## A table of crystals of space group Aem2 with their mean nearest-neighbour distance and density

In this exercise we examine 11 crystals of space group Aem2. The table reports their mean nearest-neighbour distance and density, each calculated with PET-MAD-S 1.6 as implemented in UPET.

| crystal | mean nearest-neighbour distance (Å) | density (g/cm³) |
|---|---|---|
| Mg2AlAgS4 | 2.3335 | 2.935 |
| AlIn3AsP3 | 2.4551 | 4.494 |
| ZnBeGeSnP4 | 2.3009 | 4.027 |
| AlIn3SbP3 | 2.4822 | 4.626 |
| ZnIn2Se4 | 2.5237 | 5.287 |
| CdGeAs2 | 2.4641 | 5.465 |
| SrHfBi2Sb2 | 3.0680 | 8.531 |
| MgIn2SnAs4 | 2.6139 | 4.962 |
| Cu2HgGeTe4 | 2.5936 | 6.502 |
| GaCuTeS | 2.3910 | 5.318 |
| ZnCu2GeS4 | 2.2633 | 4.396 |

In most cases, the crystals whose density is higher are also those whose mean nearest-neighbour distance is larger. One exception is CdGeAs2. Its density of 5.465 g/cm³ exceeds the 4.962 g/cm³ of MgIn2SnAs4, while its mean nearest-neighbour distance, at 2.4641 Å, is smaller than that of MgIn2SnAs4, at 2.6139 Å. If we separate the 3 crystals that contain aluminium from the rest, we find a mean density of 4.018 g/cm³ for them and of 5.561 g/cm³ for the others.